# Crystals that contain zirconium: density and volume per atom

Unnamed-code calculations at the PBE level gave the density and volume per atom of 13 crystals that contain zirconium shown in the table. The mean atomic mass depends only on the formula and is therefore not a calculated result.

\begin{tabular}{lrrr}
\hline
crystal & mean atomic mass (u) & density (g/cm³) & volume per atom (Å³) \\
\hline
Zr3Ti3TaRe5 (P1) & 127.4 & 12.47 & 16.97 \\
Zr2WGe2 (P6/mmm) & 102.3 & 7.26 & 23.39 \\
La2Zr3O (P6/mmm) & 94.6 & 5.87 & 26.74 \\
Zr2Nb (cubic Laves) & 91.8 & 7.08 & 21.52 \\
ZrV (R-3m) & 71.1 & 6.36 & 18.56 \\
ZrTlF3 (cubic perovskite) & 70.5 & 6.70 & 17.47 \\
Zr3H (P6\_322) & 68.7 & 6.38 & 17.88 \\
Zr2C (P4\_2/mnm) & 64.8 & 6.27 & 17.16 \\
Zr2PdS3 (P4/mmm) & 64.2 & 6.31 & 16.88 \\
Zr2F3 (R-3m) & 47.9 & 4.55 & 17.47 \\
ZrO2 (C2/c) & 41.1 & 5.91 & 11.55 \\
ZrTi2B3 (P-3m1) & 36.6 & 4.79 & 12.66 \\
ZrH2 (P4/mmm) & 31.1 & 5.49 & 9.40 \\
\hline
\end{tabular}

Crystals with a higher density mostly also have a higher mean atomic mass. The trend is broken by Zr3H and La2Zr3O. With 6.38 g/cm³, Zr3H has a higher density than La2Zr3O with 5.87 g/cm³, but the mean atomic mass of Zr3H (68.7 u) is lower than that of La2Zr3O (94.6 u). The lower density of La2Zr3O compared with Zr3H follows from the room its atoms occupy, 26.74 Å³ per atom against 17.88 Å³. This outweighs their higher mean mass.